We worked through 9 sheets that contain sulfur in VASP, computing the work function and density of states near the Fermi level of each with r2SCAN, and the results went into the table below. We did not relax the structures in these runs. That had been done beforehand with PBE+D3(BJ).

```
crystal           form  work function (eV)  DOS within 0.2 eV of the Fermi level (states/eV per atom)
VSnSeS3       2 layers                5.90                                                      0.434
NbWS4         2 layers                6.09                                                      0.441
VS2           2 layers                5.62                                                      0.680
MoSnS4    single layer                6.08                                                      0.343
TaS2          2 layers                5.15                                                      0.467
ReMoS4        2 layers                4.51                                                      0.434
NbS2      single layer                6.18                                                      0.841
TiS2          4 layers                5.92                                                      0.085
TaWSe2S2  single layer                5.72                                                      0.540
```

Between work function and density of states near the Fermi level we found no clear relation in this table. With almost equal work functions (5.90 eV for VSnSeS3, 5.92 eV for TiS2), the two still differed clearly in density of states near the Fermi level, 0.434 states/eV per atom against 0.085 states/eV per atom.